Crystals of space group I-42d: lattice parameter c and volume per atom

We calculated the lattice parameter c and volume per atom of 6 crystals of space group I-42d. The method was PBE+D3(BJ), and the program was CP2K.

| crystal | c (Å) | volume per atom (Å³) |
|---|---|---|
| LiInSe2 | 11.77 | 25.65 |
| GaInSb2 | 12.66 | 32.08 |
| LiInTe2 | 12.66 | 32.03 |
| ZnGeAs2 | 11.25 | 22.79 |
| LiGaTe2 | 11.87 | 28.98 |
| LiAlTe2 | 11.75 | 28.84 |

The volume per atom of GaInSb2 is the largest in this set, at 32.08 Å³. At the other end, ZnGeAs2 has a volume per atom of 22.79 Å³. In this table, volume per atom and lattice parameter c mostly rise together. A few crystals may depart from this.

The trend does not hold for LiAlTe2 and LiInSe2. LiAlTe2 has a larger volume per atom than LiInSe2 (28.84 Å³ and 25.65 Å³). Its lattice parameter c of 11.75 Å is still smaller than the 11.77 Å of LiInSe2. The series LiAlTe2 28.84 Å³, LiGaTe2 28.98 Å³, LiInTe2 32.03 Å³ differs only in one element, taken from successive rows of one group. Each step down the group raises the volume per atom. Averaged over the 3 crystals that contain tellurium, the volume per atom is 29.95 Å³. Averaged over the rest, it is 26.84 Å³.